The entries of the following table give the density and volume per atom of 11 crystals that contain niobium, as computed with PET-MAD-S 1.6 in UPET 0.3.1. Of the quantities in the table, the mean atomic mass is the one that follows from the formula rather than from a calculation.

```
crystal    structure  density (g/cm³)  mean atomic mass (u)  volume per atom (Å³)
NbRh            Pmma             10.3                  97.9                 15.76
Y2ScNb          Pmm2              5.0                  78.9                 25.98
Nb2SiN        P4/mmm              6.8                  57.0                 13.87
Nb2N           P-31m              8.2                  66.6                 13.53
Nb2N       CdI2 type              8.1                  66.6                 13.69
HfNb7C2N6       Pmm2              8.8                  58.6                 11.01
NbCr2Si6        C222              5.3                  40.6                 12.65
NbW2Mo3         Cmm2             12.8                 124.7                 16.20
TaNb3N4         R-3m              9.9                  64.5                 10.77
Nb2C           P-31m              7.8                  65.9                 14.12
NbO2          I4_1/a              5.9                  41.6                 11.72
```

At 25.98 Å³, the volume per atom of Y2ScNb is largest among these crystals, and at 10.77 Å³, that of TaNb3N4 is smallest. The mean atomic mass and the volume per atom broadly rise together. Where the mean atomic mass is higher, the volume per atom is usually larger too. Comparing TaNb3N4 with NbCr2Si6 shows a departure from the tendency: TaNb3N4 has the higher mean atomic mass (64.5 u versus 40.6 u) but the smaller volume per atom (10.77 Å³ versus 12.65 Å³). Nb2N (P-31m) and Nb2SiN also go against the tendency. Although the mean atomic mass of Nb2N (P-31m) is higher (66.6 u compared with 57.0 u for Nb2SiN), its volume per atom of 13.53 Å³ is smaller than the 13.87 Å³ found for Nb2SiN.